Crystals that contain bromine compared by linear thermal expansion coefficient at 300 K, Grüneisen parameter and effective hole mass

The table lists the linear thermal expansion coefficient at 300 K, Grüneisen parameter and effective hole mass of 10 crystals that contain bromine. All values were calculated with PBEsol in Quantum ESPRESSO.

<table>
<tr><th>crystal</th><th>structure</th><th>linear thermal expansion at 300 K (×10⁻⁶/K)</th><th>Grüneisen parameter at 300 K</th><th>hole mass (mₑ)</th></tr>
<tr><td>K2BrCl</td><td>P4/mmm</td><td>39</td><td>1.63</td><td>1.3</td></tr>
<tr><td>Rb4Br3Cl</td><td>Pm-3m</td><td>40</td><td>1.65</td><td>1.4</td></tr>
<tr><td>Rb4BrCl3</td><td>Pm-3m</td><td>39</td><td>1.65</td><td>1.5</td></tr>
<tr><td>K2IBr</td><td>P4/mmm</td><td>42</td><td>1.70</td><td>1.0</td></tr>
<tr><td>Na4BrCl3</td><td>Pm-3m</td><td>40</td><td>1.72</td><td>1.2</td></tr>
<tr><td>Rb4I3Br</td><td>Pm-3m</td><td>44</td><td>1.73</td><td>1.1</td></tr>
<tr><td>Na4IBr3</td><td>Pm-3m</td><td>43</td><td>1.80</td><td>0.9</td></tr>
<tr><td>BaBrF</td><td>P4/nmm</td><td>22</td><td>1.80</td><td>1.0</td></tr>
<tr><td>LiBr</td><td>rock salt</td><td>44</td><td>1.92</td><td>1.0</td></tr>
<tr><td>RbBr</td><td>CsCl type</td><td>52</td><td>2.21</td><td>1.1</td></tr>
</table>

Crystals with a larger effective hole mass mostly have a smaller Grüneisen parameter. The tendency has exceptions. Compare RbBr with K2IBr. The effective hole mass of RbBr is larger, at 1.1 mₑ versus 1.0 mₑ. Its Grüneisen parameter, at 2.21 versus 1.70, is larger all the same. The 4 crystals that contain chlorine have a mean effective hole mass of 1.4 mₑ. The others have a mean of 1.0 mₑ.